### Table of electron affinity and surface energy: films with (010) faces

VASP 6.6.1 calculations with r2SCAN gave the electron affinity and surface energy of the 10 films with (010) faces set out in the table.

| crystal | crystal structure | film | electron affinity (eV) | surface energy (J/m²) |
|---|---|---|---|---|
| Sc2Ge2Te4Se(010) | Cm | 8.6 Å | 3.9 | 0.24 |
| Cd3Te2Se(010) | Imm2 | 6.7 Å | 3.8 | 0.30 |
| In3SbAsP(010) | Cm | 6.5 Å | 4.4 | 0.58 |
| Ga3In3Sb2As4(010) | Cm | 12.8 Å | 4.0 | 0.58 |
| Al3Ga3Sb2As3P(010) | Cm | 12.3 Å | 4.1 | 0.67 |
| AlIn2P3(010) | Cc | 7.0 Å | 3.7 | 0.71 |
| Sr2PdO3(010) | Immm | 7.9 Å | 3.0 | 1.24 |
| YNbO4(010) | C2/c | 5.5 Å | 2.9 | 1.29 |
| Na2HfZnO4(010) | C2/m | 6.3 Å | 2.3 | 1.47 |
| Sc4AlInN6(010) | C2/m | 14.0 Å | 2.6 | 2.80 |

Of the crystals listed, Sc4AlInN6(010) has the highest surface energy, at 2.80 J/m², whilst Sc2Ge2Te4Se(010) has the lowest, at 0.24 J/m². Taken across the table, the crystals with the higher surface energy mostly show the smaller electron affinity. Al3Ga3Sb2As3P(010) goes against this: its surface energy is higher than that of Cd3Te2Se(010) (0.67 J/m² against 0.30 J/m²), yet its electron affinity is larger (4.1 eV against 3.8 eV).